We calculated the formation energy, mean nearest-neighbour distance and band gap of 14 crystals that contain zinc with r2SCAN, using VASP, and collected the results in this table. Unlike the other columns, the mean atomic mass is simply worked out from each formula.

\begin{tabular}{lrrrr}
\hline
crystal & formation energy (eV/atom) & mean nearest-neighbour distance (Å) & mean atomic mass (u) & band gap (eV) \\
\hline
MgZn3O4 (Pmmm) & -1.9293 & 2.1197 & 36 & 1.958 \\
Zn3CoF8 (C2/m) & -2.5165 & 2.0149 & 34 & 1.955 \\
ZnSn2O3 (C2/m) & -1.3743 & 2.1071 & 58 & 1.611 \\
Zn5CdTe6 (Cm) & -0.5537 & 2.6585 & 100 & 1.601 \\
Zn3CdTe4 (P-43m) & -0.5551 & 2.6794 & 102 & 1.540 \\
ZnO (rock salt) & -1.5566 & 2.1380 & 41 & 1.519 \\
MgZn6SnO8 (Cm) & -1.6905 & 1.9799 & 41 & 0.608 \\
Zn2CdO3 (P3m1) & -1.4473 & 1.9966 & 49 & 0.455 \\
SrZnAl2As (P3m1) & -0.3791 & 2.6559 & 56 & 0.000 \\
ZnCuSe2 (R3m) & -0.4872 & 2.3959 & 72 & 0.000 \\
Zn3P2 (P-3m1) & -0.1290 & 2.4597 & 52 & 0.000 \\
ZnBePb2As4 (P1) & -0.0979 & 2.4059 & 99 & 0.000 \\
Mg2ZnAs2P4 (P-42m) & -0.0706 & 2.4849 & 43 & 0.000 \\
Mg2ZnSi2GeP6 (Cm) & -0.2598 & 2.2758 & 36 & 0.000 \\
\hline
\end{tabular}

The band gap and the formation energy mostly move in opposite directions, so a larger band gap usually means a lower formation energy. Compare ZnSn2O3 with MgZn6SnO8. Although the band gap of ZnSn2O3 is larger (1.611 eV against 0.608 eV), its formation energy is higher, at -1.3743 eV/atom against -1.6905 eV/atom. Zn5CdTe6 and Zn2CdO3 also go against the trend. Zn5CdTe6 has the larger band gap (1.601 eV against 0.455 eV), yet its formation energy is higher (-0.5537 eV/atom against -1.4473 eV/atom). The 3 crystals that contain phosphorus have a mean band gap of 0.000 eV, the others one of 1.022 eV. Although the band gap of Zn3CdTe4 (1.540 eV) is close to that of ZnO (1.519 eV), the formation energy is quite different: -0.5551 eV/atom for Zn3CdTe4 and -1.5566 eV/atom for ZnO.